Here we summarize PBE calculations in GPAW of the surface energy, net spin moment per atom and density of states near the Fermi level for 10 films with (110) faces.

```
crystal        crystal structure    film  surface energy (J/m²)  net moment per atom (μB)  DOS within 0.2 eV of the Fermi level (states/eV per atom)
AlFe2W(110)              Heusler   8.3 Å                    2.4                     0.227                                                      0.743
CoGe(110)              CsCl type   8.3 Å                    0.9                     0.308                                                      0.732
Ti2CrN3(110)              I4/mmm   6.3 Å                    1.1                     0.420                                                      0.282
CoCu3(110)                 Fm-3m   4.1 Å                    1.4                     0.426                                                      1.044
Ni(110)                      fcc   9.9 Å                    2.3                     0.682                                                      1.726
MnAlInCu(110)               P4mm   8.4 Å                    1.0                     0.787                                                      0.515
MnCoSb(110)         half-Heusler  10.3 Å                    1.4                     1.008                                                      0.775
CoAu(110)                 P4/mmm   3.9 Å                    1.6                     1.025                                                      1.242
MnNiSb(110)         half-Heusler   8.4 Å                    1.2                     1.334                                                      0.333
MnPtSb(110)         half-Heusler   8.8 Å                    1.0                     1.345                                                      0.376
```

The net spin moment per atom is largest for MnPtSb(110), with 1.345 μB, and smallest for AlFe2W(110), with 0.227 μB. In this table there is no clear relation between the surface energy and the net spin moment per atom. Averaged over the 3 crystals that contain antimony, the net spin moment per atom is 1.229 μB. For the rest of the table it is 0.554 μB.